We calculated the elastic constant C12, elastic constant C11 and Debye temperature for 16 crystals that contain calcium with PET-OMAD-S in UPET, and the results are listed below.

| crystal | structure | C12 (GPa) | C11 (GPa) | elastic Debye temperature (K) |
|---|---|---|---|---|
| Ca6Bi3Br2Cl | P31m | 17.6 | 40.8 | 131 |
| CaNi2As2 | I4/mmm | 39.1 | 170.7 | 315 |
| Ca6Sb3Br2Cl | P31m | 19.7 | 49.2 | 167 |
| CaMg2SbAs | P-3m1 | 31.5 | 87.1 | 320 |
| CaMgC2O6 | R-3 | 70.5 | 200.9 | 594 |
| CaF2 | fluorite | 41.7 | 164.7 | 511 |
| CaNi2Ge2 | I4/mmm | 35.1 | 161.4 | 324 |
| CaWO4 | I4_1/a | 69.6 | 143.0 | 305 |
| CaSnB2O6 | R-3 | 93.2 | 257.2 | 567 |
| Ca2SbI | R-3m | 18.8 | 54.2 | 201 |
| CaMg2As2 | P-3m1 | 34.7 | 102.5 | 374 |
| CaPbS2 | P4/mmm | 54.0 | 96.9 | 277 |
| CaSnBi2 | P4/mmm | 41.9 | 61.2 | 141 |
| CaRu4Sn6 | I-42m | 61.4 | 207.8 | 330 |
| CaPd2Si2 | I4/mmm | 58.1 | 159.5 | 342 |
| CaCl2 | fluorite | 18.0 | 91.6 | 278 |

The highest Debye temperature belongs to CaMgC2O6 (594 K), and the lowest to Ca6Bi3Br2Cl (131 K). There is a tendency here: a higher elastic constant C11 usually goes along with a higher Debye temperature. Here is one case that does not fit: the elastic constant C11 is 170.7 GPa for CaNi2As2 and 102.5 GPa for CaMg2As2, while the Debye temperature is 315 K for CaNi2As2 and 374 K for CaMg2As2, so CaNi2As2 has the lower Debye temperature of the two. The crystals that contain oxygen, 3 in all, have a mean Debye temperature of 489 K, while the other crystals have a mean of 285 K.